## Films that contain iron: mean nearest-neighbour distance, surface energy and maximum atomic spin moment

The table below holds calculated values of mean nearest-neighbour distance, surface energy and maximum atomic spin moment for 8 films that contain iron. All of them come from PBE runs in the unnamed code.

| crystal | crystal structure | film | mean nearest-neighbour distance (Å) | surface energy (J/m²) | max. spin moment of an atom (μB) |
|---|---|---|---|---|---|
| MnFeNi(110) | I4mm | 5.2 Å | 2.462 | 2.15 | 3.72 |
| MnFeGe4(100) | I422 | 11.9 Å | 2.446 | 1.34 | 3.16 |
| Fe3Co2Pt(010) | Cmmm | 17.5 Å | 2.495 | 2.43 | 3.06 |
| Fe3CoNiPd(010) | Amm2 | 3.7 Å | 2.425 | 2.04 | 2.98 |
| Fe3Ni4(001) | C2/m | 11.6 Å | 2.448 | 2.11 | 2.68 |
| MnFeGe2(001) | P2_1 | 4.7 Å | 2.397 | 1.08 | 2.67 |
| VFeB2(010) | Amm2 | 6.0 Å | 1.932 | 3.61 | 1.88 |
| FeCoB2(010) | P2_1/m | 7.5 Å | 1.932 | 3.02 | 1.85 |

In most pairs of crystals, the one with the larger mean nearest-neighbour distance also has the larger maximum atomic spin moment. Fe3Co2Pt(010) and MnFeNi(110) go against this tendency: Fe3Co2Pt(010) has the larger mean nearest-neighbour distance (2.495 Å against 2.462 Å), yet its maximum atomic spin moment is smaller (3.06 μB against 3.72 μB).